Band gaps in a set of crystals of space group P-43m

For 9 crystals of space group P-43m, the table gives the band gaps. These values come from calculations with LDA, carried out in FLEUR. The structures used here were not relaxed with the same method. They had been relaxed earlier with PBEsol. The column for mean atomic mass is determined by the formula alone, not by the calculations.

| crystal | mean atomic mass (u) | band gap (eV) |
|---|---|---|
| Si5C3 | 22.1 | 0.000 |
| Ga3AlN4 | 36.5 | 2.372 |
| GaIn3N4 | 58.8 | 0.000 |
| Ca4GeBr4 | 61.4 | 0.271 |
| NbCu3Se4 | 74.9 | 1.319 |
| Na2Cd3Se4 | 77.7 | 0.765 |
| GaIn3As4 | 89.2 | 0.000 |
| Li3GaPbTe4 | 89.8 | 0.516 |
| Y3ScNi4Bi4 | 115.2 | 0.197 |

In this set, the mean atomic mass does not follow the band gap in any recognisable way.

Band gaps calculated with LDA are usually smaller than measured ones.